### Crystals of four elements: effective electron mass and band gap

Below are the effective electron mass and band gap of 11 crystals of four elements. All values were calculated with PBE in VASP 6.6.1.

| crystal | structure | electron mass (mₑ) | band gap (eV) |
|---|---|---|---|
| LuScTa2O8 | P2 | 1.83 | 4.10 |
| CsRb3PbCl6 | R-3c | 1.34 | 4.20 |
| BaSrTi2O6 | Cm | 1.16 | 2.33 |
| ZrSiSn2O8 | Cm | 1.15 | 2.97 |
| BaLa3As3S | P-6m2 | 1.09 | 0.81 |
| HfSi4GeN8 | R3m | 0.31 | 1.46 |
| Li3AgB4C4 | P2/m | 0.28 | 0.52 |
| Sc6Al3InN10 | Amm2 | 0.27 | 0.39 |
| LiInTeSe | I2_12_12_1 | 0.21 | 1.43 |
| Ga2Cd3SnO8 | Cm | 0.13 | 0.42 |
| AlGa4In3P8 | Pm | 0.09 | 1.00 |

The band gap and the effective electron mass tend to rise together: a larger band gap usually goes with a larger effective electron mass. An exception is AlGa4In3P8, whose band gap of 1.00 eV is larger than that of Sc6Al3InN10 (0.39 eV), while its effective electron mass, 0.09 mₑ, is smaller than that of Sc6Al3InN10, 0.27 mₑ. The 3 crystals that contain indium have a mean effective electron mass of 0.19 mₑ, while the others have one of 0.91 mₑ.